A table of electron affinity, ionisation energy and band gap for films with (11-20) faces

The table lists electron affinity, ionisation energy and band gap for 15 films with (11-20) faces. All values were obtained from HSE06@PBE calculations in GPAW. Prior to these calculations, the geometries were relaxed using r2SCAN.

```json
[
  {"crystal": "AgHF2(11-20)", "crystal structure": "R-3m", "film": "9.2 Å", "electron affinity (eV)": 3.633, "ionisation energy (eV)": 7.5, "band gap (eV)": 3.84},
  {"crystal": "CdS(11-20)", "crystal structure": "wurtzite", "film": "4.1 Å", "electron affinity (eV)": 3.573, "ionisation energy (eV)": 6.9, "band gap (eV)": 3.28},
  {"crystal": "MgSe(11-20)", "crystal structure": "wurtzite", "film": "10.5 Å", "electron affinity (eV)": 3.080, "ionisation energy (eV)": 6.8, "band gap (eV)": 3.75},
  {"crystal": "Al2CO(11-20)", "crystal structure": "P-6m2", "film": "3.5 Å", "electron affinity (eV)": 2.991, "ionisation energy (eV)": 6.1, "band gap (eV)": 3.14},
  {"crystal": "GaBN2(11-20)", "crystal structure": "P3m1", "film": "4.3 Å", "electron affinity (eV)": 3.292, "ionisation energy (eV)": 6.1, "band gap (eV)": 2.77},
  {"crystal": "GaInP2(11-20)", "crystal structure": "R3m", "film": "4.0 Å", "electron affinity (eV)": 3.389, "ionisation energy (eV)": 6.0, "band gap (eV)": 2.57},
  {"crystal": "MgZnTe2(11-20)", "crystal structure": "R3m", "film": "6.6 Å", "electron affinity (eV)": 3.268, "ionisation energy (eV)": 5.9, "band gap (eV)": 2.67},
  {"crystal": "MgS2(11-20)", "crystal structure": "R-3m", "film": "7.9 Å", "electron affinity (eV)": 3.630, "ionisation energy (eV)": 5.9, "band gap (eV)": 2.23},
  {"crystal": "InP(11-20)", "crystal structure": "wurtzite", "film": "8.4 Å", "electron affinity (eV)": 3.655, "ionisation energy (eV)": 5.8, "band gap (eV)": 2.11},
  {"crystal": "GaAlAs2(11-20)", "crystal structure": "R3m", "film": "6.1 Å", "electron affinity (eV)": 4.647, "ionisation energy (eV)": 5.6, "band gap (eV)": 0.94},
  {"crystal": "Zn2HgTe3(11-20)", "crystal structure": "P3m1", "film": "8.8 Å", "electron affinity (eV)": 3.606, "ionisation energy (eV)": 5.6, "band gap (eV)": 1.97},
  {"crystal": "AlGaInAs3(11-20)", "crystal structure": "P3m1", "film": "8.3 Å", "electron affinity (eV)": 3.688, "ionisation energy (eV)": 5.5, "band gap (eV)": 1.78},
  {"crystal": "AlSb(11-20)", "crystal structure": "wurtzite", "film": "6.5 Å", "electron affinity (eV)": 4.221, "ionisation energy (eV)": 5.4, "band gap (eV)": 1.18},
  {"crystal": "NaBiS2(11-20)", "crystal structure": "R-3m", "film": "16.3 Å", "electron affinity (eV)": 3.025, "ionisation energy (eV)": 5.3, "band gap (eV)": 2.26},
  {"crystal": "Cs2O(11-20)", "crystal structure": "R-3m", "film": "18.6 Å", "electron affinity (eV)": 1.176, "ionisation energy (eV)": 3.3, "band gap (eV)": 2.09}
]
```

The highest ionisation energy in the table belongs to AgHF2(11-20) (7.5 eV), the lowest to Cs2O(11-20) (3.3 eV). Crystals with a larger band gap tend to have a higher ionisation energy as well.

An exception is Cs2O(11-20), whose band gap of 2.09 eV exceeds that of GaAlAs2(11-20) (0.94 eV), yet whose ionisation energy (3.3 eV) is lower than that of GaAlAs2(11-20) (5.6 eV). With a band gap of 2.11 eV, InP(11-20) is close to Cs2O(11-20) (2.09 eV). Their ionisation energies, however, are 5.8 eV and 3.3 eV.